**Results for crystals that contain bromine: Fermi velocities**

We look at 7 crystals that contain bromine in this table. The Fermi velocities were calculated with LDA, using GPAW. We did not relax the structures with the same method. That step was done with PBE+D3(BJ). The column for mean atomic mass needs no calculation. The formula gives it directly.

```
crystal,mean Fermi velocity (×10⁵ m/s),mean atomic mass (u)
CuBr2 (P4/mmm),4.4,74.45
NbAsBr (P3m1),3.6,82.58
MoPBr (R3m),3.3,68.94
AlCuBrN (R3m),3.2,46.11
CuBrCl (Cm),3.2,59.63
AlAuBrN (R3m),2.9,79.47
ZrTiBr2 (P3m1),1.8,74.72
```

Sort the crystals by the Fermi velocity, and the mean atomic mass shows no clear pattern. The Fermi velocity spans a range from 1.8 ×10⁵ m/s for ZrTiBr2 to 4.4 ×10⁵ m/s for CuBr2. The 3 crystals that contain copper have a mean Fermi velocity of 3.6 ×10⁵ m/s. For the others the mean is 2.9 ×10⁵ m/s.